# Calculated effective electron mass and band gap of crystals of space group Cm

This table collects the calculated effective electron mass and band gap of 7 crystals of space group Cm. All values come from vdW-DF-cx calculations carried out in SIESTA 5.4.2.

```
crystal     electron mass (mₑ)  band gap (eV)
Sc2HfGeO7                 1.57            4.4
Mg2ZnCdS4                 0.19            2.2
Mg2ZnCdSe4                0.13            1.5
Mg2Zn3CdO6                0.21            1.2
WSeS                      0.50            0.9
Cd2TeSe                   0.06            0.6
GaAlSb2                   0.05            0.4
```

Of the crystals listed, Sc2HfGeO7 has the largest band gap (4.4 eV) and GaAlSb2 the smallest band gap (0.4 eV). Crystals with a larger band gap tend to have a larger effective electron mass as well. The tendency does not hold for Mg2ZnCdS4 and WSeS. Here the crystal with the larger band gap, Mg2ZnCdS4 (2.2 eV against 0.9 eV), has the smaller effective electron mass (0.19 mₑ against 0.50 mₑ).